**Computed density, formation energy and mean nearest-neighbour distance for a set of crystals of space group Amm2**

For 10 crystals of space group Amm2, the density, formation energy and mean nearest-neighbour distance listed here were obtained from calculations with PBE, carried out in GPAW 26.7.0. Unlike the other columns, the mean atomic mass requires no calculation, being fixed by the formula.

| crystal | mean atomic mass (u) | density (g/cm³) | formation energy (eV/atom) | mean nearest-neighbour distance (Å) |
|---|---|---|---|---|
| HfTiSi4 | 56.4 | 6.06 | −0.5530 | 2.542 |
| BaB2C6 | 25.7 | 3.15 | −0.2446 | 1.631 |
| Ta3Nb3Al4 | 92.9 | 9.00 | −0.2287 | 2.606 |
| Nb5MoN6 | 53.7 | 8.45 | −0.9930 | 2.193 |
| Zr3TiO8 | 37.5 | 5.57 | −3.2615 | 2.004 |
| Ba3ZrTiSnO9 | 54.3 | 6.33 | −2.8418 | 2.204 |
| Hf2Co3Si3Ge | 76.7 | 8.99 | −0.4694 | 2.434 |
| Si5C | 25.4 | 2.49 | 0.2851 | 2.099 |
| In4SbAs2P | 95.2 | 5.23 | −0.1917 | 2.650 |
| Hf3P2SeS2 | 92.6 | 7.70 | −1.0581 | 2.571 |

As a rule, the mean nearest-neighbour distance and the mean atomic mass rise together in this table, although individual crystals may depart from this. An exception is found in HfTiSi4 and Hf2Co3Si3Ge. The mean nearest-neighbour distance of HfTiSi4 is larger (2.542 Å against 2.434 Å), but its mean atomic mass, at 56.4 u, is lower than that of Hf2Co3Si3Ge, at 76.7 u. Of the crystals in the table, In4SbAs2P has the largest mean nearest-neighbour distance, at 2.650 Å, and BaB2C6 the smallest, at 1.631 Å. Although the mean nearest-neighbour distance of HfTiSi4 (2.542 Å) is close to that of Hf3P2SeS2 (2.571 Å), their mean atomic masses differ markedly: 56.4 u against 92.6 u.

Volumes calculated with PBE are generally a little larger than measured values, so the resulting densities are slightly too low.